Using r2SCAN+D3(BJ) in VASP, I worked out the minimum direct gaps for 20 crystals of space group R3m, and these calculated values make up the table below. Prior to the calculations reported here, each structure was relaxed with r2SCAN. The column for mean atomic mass follows from the formula alone and did not need any calculation.

| crystal | mean atomic mass (u) | minimum direct gap (eV) |
|---|---|---|
| InBP2 | 46.9 | 0.471 |
| Cd2TeS | 96.1 | 0.451 |
| Zn2TeS | 72.6 | 0.776 |
| Al3GaSb4 | 79.7 | 0.937 |
| GaAl3N4 | 25.8 | 3.689 |
| NaAsBrN | 48.0 | 1.737 |
| Ga3In2As4P | 76.9 | 0.386 |
| Ga5As4P | 67.9 | 1.131 |
| Al5As4P | 46.6 | 2.591 |
| Al7Sb2P5 | 41.9 | 1.093 |
| ZnBeTeS | 58.5 | 1.425 |
| BiSbSe3 | 113.5 | 0.495 |
| Al2SbP | 51.7 | 0.842 |
| AlInSbP | 73.6 | 0.512 |
| AlSiP | 28.7 | 2.264 |
| GaAl3As4 | 56.3 | 1.686 |
| AlGaSbAs | 73.3 | 0.837 |
| GaSiP | 42.9 | 1.647 |
| InSiP | 58.0 | 1.146 |
| In5As4P | 90.5 | 0.218 |

The minimum direct gap ranges from 0.218 eV for In5As4P up to 3.689 eV for GaAl3N4. In most cases a larger minimum direct gap goes with a lower mean atomic mass. Al3GaSb4 goes against this. Its minimum direct gap is larger than that of InBP2 (0.937 eV against 0.471 eV), yet its mean atomic mass is higher (79.7 u against 46.9 u). In the series AlSiP 2.264 eV, GaSiP 1.647 eV, InSiP 1.146 eV, only one element changes, moving down its group, and the minimum direct gap falls at each step. The mean minimum direct gap is 0.547 eV for the 5 crystals that contain indium and 1.440 eV for all the others.